Log entry: effective electron mass, band gap and effective hole mass of crystals that contain selenium

For 7 crystals that contain selenium I ran PBE+D3 calculations in GPAW 26.7.0 to get the effective electron mass, band gap and effective hole mass. The values are in the table. I used structures relaxed beforehand with r2SCAN+D3(BJ).

| crystal | electron mass (mₑ) | band gap (eV) | hole mass (mₑ) |
|---|---|---|---|
| Al8Te3Se3S2 (Pm) | 0.56 | 0.96 | 0.33 |
| Ga6Te2Se3S (Cm) | 0.16 | 0.83 | 0.30 |
| Ga8Te3Se3S2 (Pm) | 0.15 | 0.70 | 0.30 |
| GaInSeS (R3m) | 0.13 | 0.88 | 0.28 |
| Ga4TeSe3 (Cm) | 0.12 | 0.73 | 0.24 |
| Ga7InSe8 (P3m1) | 0.12 | 0.82 | 0.25 |
| In6Te2Se3S (Cm) | 0.10 | 0.46 | 0.18 |

The effective electron mass of Al8Te3Se3S2, 0.56 mₑ, is the largest effective electron mass here, while that of In6Te2Se3S, 0.10 mₑ, is the smallest effective electron mass. As a rough rule, a larger effective electron mass comes with a larger effective hole mass in these crystals.